Entries: 6 crystals of space group Amm2. Columns: minimum direct gaps, as calculated with GLLB-SC in GPAW. Structures were relaxed beforehand with r2SCAN. The mean atomic mass follows directly from the formula and is not a calculated value.

```
crystal   mean atomic mass (u)  minimum direct gap (eV)
TiSi3C4                   22.5                    2.732
ZrSi3C4                   27.9                    2.572
Sc5GaN6                   31.5                    2.659
HfSi3C4                   38.8                    2.608
Al3InP4                   40.0                    2.585
KScSn2O6                  41.7                    4.150
```

This table shows no consistent relation between the minimum direct gap and the mean atomic mass.